# Band gaps across crystals that contain silicon

Calculations with HSE03 in VASP 6.6.1 supplied the band gaps for the 18 crystals that contain silicon listed here. Before these calculations, the structures were relaxed with a different method, PBE. Unlike the other columns, the mean atomic mass was not calculated but derived from each formula.

```
crystal,structure,mean atomic mass (u),band gap (eV)
HfSiC2,P6_3mc,58,1.57
Si3Sn,R3m,51,0.57
SiGe,R-3m,50,0.86
SiGe,zinc blende,50,1.01
HfSi2C3,P6_3mc,45,1.53
HfSiO4,I4_1/amd,45,6.80
Si7Sn,Pm,39,0.36
SiGeSn2O8,C2/m,39,2.65
HfSi2GeO8,I-4m2,36,2.67
ZrSiC2,P6_3mc,36,1.15
ZrSi2SnO8,Cm,33,4.94
ZnSiN2,P3m1,30,1.63
SiGeO4,C2,27,5.91
Ti3SiO8,Immm,25,2.83
MgZnSi2O6,R3,24,5.96
Si3GeO8,C2,24,6.11
SiO2,rutile,20,6.80
SiC7,P-43m,14,3.53
```

Separating out the 9 crystals that contain oxygen gives an average band gap of 4.96 eV for this group and 1.36 eV for all others. Crystals with a higher mean atomic mass tend, on the whole, to have a smaller band gap. One departure from the rule concerns HfSiO4 and ZnSiN2. Although HfSiO4 has the higher mean atomic mass (45 u, compared with 30 u), its band gap of 6.80 eV is larger than the 1.63 eV of ZnSiN2.